Crystals that contain phosphorus: density and mean nearest-neighbour distance

The table lists the density and mean nearest-neighbour distance of 13 crystals that contain phosphorus, calculated with PBEsol in VASP. The mean atomic mass requires no calculation beyond the formula.

```
crystal	structure	mean atomic mass (u)	density (g/cm³)	mean nearest-neighbour distance (Å)
Nb4As3PO16	P1	36.81	4.691	1.82
B3Sb2P	P3m1	51.15	5.385	2.10
Ga2PN	R-3m	46.11	5.950	2.28
Ti6P5C	P2/m	37.84	4.441	2.33
Ga5SbP6	P1	54.68	4.349	2.37
ScAl4Ga2InP8	Pm	40.93	3.159	2.38
AlGaTlP3	P3m1	65.67	4.878	2.39
Ta2Nb2WMoP6	Amm2	84.45	9.313	2.48
CsCr2P2	I4/mmm	59.77	4.453	2.57
RbMnP	P4/nmm	57.13	3.572	2.62
In5Sb3P2	Imm2	100.13	5.431	2.63
AuPTeI	Pmc2_1	120.61	7.464	2.64
BaPd2SbP	Cmm2	100.58	7.405	2.68
```

Where the mean atomic mass is higher, the mean nearest-neighbour distance is usually larger too. B3Sb2P has a higher mean atomic mass than Ti6P5C (51.15 u against 37.84 u). Its mean nearest-neighbour distance is nevertheless smaller: 2.10 Å against 2.33 Å.